Computed bulk modulus and volume per atom across crystals that contain tin

The table below lists the bulk modulus and volume per atom of 17 crystals that contain tin, all calculated with PET-OMat-S in UPET 0.3.1.

```
crystal         structure  bulk modulus (GPa)  volume per atom (Å³)
Mg6SiGeSn            Imm2               42.21                  23.2
Si3Sn2C5             P3m1              162.92                  12.8
YSn3           Cu3Au type               55.79                  26.4
Ca2Sn        antifluorite               30.51                  36.1
IrSn               P6/mmm              148.45                  20.5
In2Cu9Sn            P-3m1              107.51                  14.4
CsSnIBrCl            Pmmm               18.94                  42.1
Sn4Se7S               R3m               32.28                  27.4
Na2CdSnSe4           C2/m               34.95                  25.1
GeSn3C2              P3m1               74.04                  20.3
In3CuSn                Cm               47.57                  23.9
Ti4GeSn2C              Pm                7.96                  19.3
Si3Ge3SnC             R3m               78.25                  20.1
SiGeSnN4               Cm              197.88                  10.7
Ni2CuAuSn2          P-3m1              119.34                  15.7
Si4GeSn3             Fmm2               56.90                  26.1
In5Cu3Sn3Sb          Amm2               46.82                  24.7
```

The volume per atom and the bulk modulus pull in opposite directions. A larger volume per atom usually means a lower bulk modulus. Not every crystal fits, though. YSn3 has a volume per atom of 26.4 Å³ against 19.3 Å³ for Ti4GeSn2C, but its bulk modulus, at 55.79 GPa, is higher than the 7.96 GPa of Ti4GeSn2C. The highest bulk modulus belongs to SiGeSnN4 and the lowest bulk modulus to Ti4GeSn2C, with 197.88 GPa and 7.96 GPa respectively.